### Crystals of space group Fm-3m: density and band gap from calculation

GPAW 26.7.0 calculations at the r2SCAN+D3(BJ) level supplied the density and band gap of the 8 crystals of space group Fm-3m collected here.

| crystal | density (g/cm³) | band gap (eV) |
|---|---|---|
| Li3Pb | 5.29 | 0.000 |
| Li3Bi | 5.23 | 0.783 |
| Cs3Bi | 5.05 | 0.913 |
| K3Bi | 3.54 | 0.892 |
| Li3Ag | 3.32 | 0.000 |
| Li3As | 2.87 | 1.664 |
| Na3As | 2.79 | 0.999 |
| Li3P | 1.70 | 1.974 |

A higher density generally goes with a smaller band gap here, although individual crystals may not follow it. Cs3Bi and Li3Ag do not fit the pattern. The density of Cs3Bi, 5.05 g/cm³, is higher than that of Li3Ag, 3.32 g/cm³, but its band gap is larger: 0.913 eV versus 0.000 eV.